The effective hole mass and band gap of crystals that contain selenium as calculated

For 7 crystals that contain selenium, the following table gives the effective hole mass and band gap. These values come from calculations with WC, carried out in FLEUR. It should be kept in mind that the geometries come from a prior relaxation with PBEsol.

```json
[
  {"crystal": "CaPb3Se2S2", "structure": "R-3m", "hole mass (mₑ)": 0.2, "band gap (eV)": 0.60},
  {"crystal": "NbAu3Te3Se", "structure": "R3m", "hole mass (mₑ)": 0.3, "band gap (eV)": 0.80},
  {"crystal": "NbCu3Te3Se", "structure": "R3m", "hole mass (mₑ)": 0.4, "band gap (eV)": 0.83},
  {"crystal": "KYSe2", "structure": "R-3m", "hole mass (mₑ)": 0.4, "band gap (eV)": 1.79},
  {"crystal": "RbInSe2", "structure": "R-3m", "hole mass (mₑ)": 0.5, "band gap (eV)": 1.03},
  {"crystal": "KLaSe2", "structure": "R-3m", "hole mass (mₑ)": 0.6, "band gap (eV)": 2.18},
  {"crystal": "NaLaSe2", "structure": "R-3m", "hole mass (mₑ)": 1.1, "band gap (eV)": 2.06}
]
```

KLaSe2 stands out with a band gap of 2.18 eV, the largest in the table, while the band gap of CaPb3Se2S2, at 0.60 eV, is the smallest. The table suggests that the band gap follows the effective hole mass in the same direction, so that a larger effective hole mass generally goes along with a larger band gap. A counterexample is provided by RbInSe2, whose effective hole mass of 0.5 mₑ is larger than the 0.4 mₑ of KYSe2, while its band gap (1.03 eV) is nevertheless smaller than the 1.79 eV of KYSe2.